# Longitudinal speed of sound, density and Poisson's ratio of crystals that contain nickel

The following table brings together 8 crystals that contain nickel, with longitudinal speed of sound, density and Poisson's ratio for each, as calculated with PET-OMAD-S in the program UPET.

| crystal | longitudinal speed of sound (km/s) | density (g/cm³) | Poisson's ratio |
|---|---|---|---|
| NiB (Cmcm) | 7.6 | 7.35 | 0.32 |
| AlNi (Pmmn) | 6.3 | 5.98 | 0.32 |
| ScHfNi4Si4 (Cmmm) | 5.9 | 7.08 | 0.33 |
| Al2NiCu (Heusler) | 5.8 | 5.98 | 0.35 |
| ZrAlNi2 (Heusler) | 5.3 | 7.05 | 0.39 |
| ScNi2Sn (Heusler) | 5.1 | 7.93 | 0.32 |
| MgNi2Sn (Heusler) | 4.9 | 7.65 | 0.32 |
| NiSb (NiAs type) | 4.6 | 8.88 | 0.30 |

In most cases, the crystals with the higher density turn out to be the ones with the lower Poisson's ratio. Not every crystal follows suit. Although ScHfNi4Si4 exceeds AlNi in density, with 7.08 g/cm³ against 5.98 g/cm³, its Poisson's ratio of 0.33 is higher than that of AlNi, which is 0.32. Averaged over the 3 crystals that contain aluminium, the density comes to 6.34 g/cm³. The remaining crystals average 7.78 g/cm³.